### Table of net spin moments per atom for crystals of two elements

Listed are 14 crystals of two elements with their net spin moments per atom, as calculated with r2SCAN+rVV10 in VASP. Structural relaxation preceded the calculations and was done with PBEsol. Mean atomic mass is fixed by the formula and needs no calculation.

```
crystal             net moment per atom (μB)  mean atomic mass (u)
InFe2 (Cmmm)                            0.00                  75.5
MnNi (Amm2)                             0.00                  56.8
Fe3N4 (Fd-3m)                           0.20                  31.9
Ti3Ag5 (P4/mmm)                         0.33                  85.4
CoAg3 (Cu3Au type)                      0.48                  95.6
CrPt5 (Cmmm)                            0.55                 171.2
Fe3O4 (Fd-3m)                           0.57                  33.1
Ni2Rh (CdI2 type)                       0.74                  73.4
NiO (rock salt)                         1.00                  37.3
FePt3 (Cu3Au type)                      1.16                 160.3
Co2Rh (CdI2 type)                       1.46                  73.6
FePt (P4/mmm)                           1.61                 125.5
MnCo3 (P4/mmm)                          2.23                  57.9
Gd2O3 (P-3m1)                           2.80                  72.5
```

Here net spin moment per atom gives no clear indication of mean atomic mass.